Here are calculated values for 12 hydrogen interstitials, covering maximum shift of a host atom and maximum gap near the Fermi level, obtained with PBE using Quantum ESPRESSO.

\begin{tabular}{lrrrr}
\hline
crystal & crystal structure & defect & max. shift of a host atom (Å) & max. gap near the Fermi level (eV) \\
\hline
La2TiBiO6 & R3 & H interstitial, cell of 31 atoms & 0.518 & 1.34 \\
Ga2CdO4 & spinel & H interstitial, cell of 29 atoms & 0.444 & 1.46 \\
In2CdO4 & spinel & H interstitial, cell of 29 atoms & 0.416 & 0.76 \\
BaPdF4 & I4/mcm & H interstitial, cell of 25 atoms & 0.409 & 1.64 \\
HfSn3O8 & Cmmm & H interstitial, cell of 25 atoms & 0.332 & 1.72 \\
Mg3ZnO4 & Pm-3m & H interstitial, cell of 33 atoms & 0.308 & 1.49 \\
LiNbO3 & R3c & H interstitial, cell of 41 atoms & 0.268 & 3.16 \\
GaN & zinc blende & H interstitial, cell of 33 atoms & 0.252 & 1.53 \\
Si3N4 & P31c & H interstitial, cell of 29 atoms & 0.250 & 4.30 \\
YNbO4 & P2/c & H interstitial, cell of 25 atoms & 0.230 & 3.24 \\
MgF2 & P4\_2/mnm & H interstitial, cell of 25 atoms & 0.176 & 2.96 \\
CsBr & I4/mmm & H interstitial, −1.5\% biaxial strain in the (001) plane, cell of 33 atoms & 0.021 & 2.42 \\
\hline
\end{tabular}

The maximum gap near the Fermi level spans from 0.76 eV for the H interstitial in In2CdO4 up to 4.30 eV for the H interstitial in Si3N4. On the whole, a larger maximum shift of a host atom goes along with a smaller maximum gap near the Fermi level in this set. The trend breaks for the H interstitial in Si3N4 relative to the H interstitial in CsBr, where a larger maximum shift of a host atom (0.250 Å rather than 0.021 Å) comes with a maximum gap near the Fermi level that is larger, namely 4.30 eV rather than 2.42 eV. The H interstitial in GaN and the H interstitial in Si3N4 have nearly the same maximum shift of a host atom (0.252 Å and 0.250 Å), yet their maximum gap near the Fermi level differs clearly, at 1.53 eV and 4.30 eV.